# Band gaps across crystals that contain calcium

Below are calculated values of the band gaps for 13 crystals that contain calcium. The method throughout was HSE06@PBE, run in GPAW 26.7.0. These runs used structures relaxed previously with PBE. The mean atomic mass is not a calculated result. It follows directly from the formula.

```
crystal             mean atomic mass (u)  band gap (eV)
CaPbSe2 (P4/mmm)                   101.3           1.13
CaZnAsI (Pmm2)                      76.8           1.77
Ca4TeCI2 (C2/m)                     69.2           1.78
RbCa4AsO3 (P-6m2)                   41.0           2.04
CaZnCd2O4 (P1)                      49.3           2.06
Ca6SbPCl6 (P4/mmm)                  43.3           2.82
BaCaO2 (P4/mmm)                     52.4           3.85
BaCaLaAsO6 (F-43m)                  48.7           5.19
CaMgO2 (Fd-3m)                      24.1           5.89
CaHfAl2O6 (Imm2)                    36.9           6.05
KCaCO3F (P-6m2)                     22.6           6.10
CaMg3F8 (Immm)                      22.1           8.86
SrCaF4 (P4/mmm)                     33.9           8.88
```

The band gap is largest for SrCaF4 (8.88 eV) and smallest for CaPbSe2 (1.13 eV). Where the band gap is larger, the mean atomic mass is mostly lower, though not in every case. It does not hold for BaCaO2 against RbCa4AsO3: band gap 3.85 eV against 2.04 eV, but mean atomic mass 52.4 u against 41.0 u, so the mean atomic mass of BaCaO2 is higher. SrCaF4 and KCaCO3F are a further exception: SrCaF4 has the larger band gap (8.88 eV against 6.10 eV), yet its mean atomic mass is higher, at 33.9 u against 22.6 u. Taking only the 3 crystals that contain fluorine gives a mean band gap of 7.95 eV. The rest of the table gives 3.26 eV.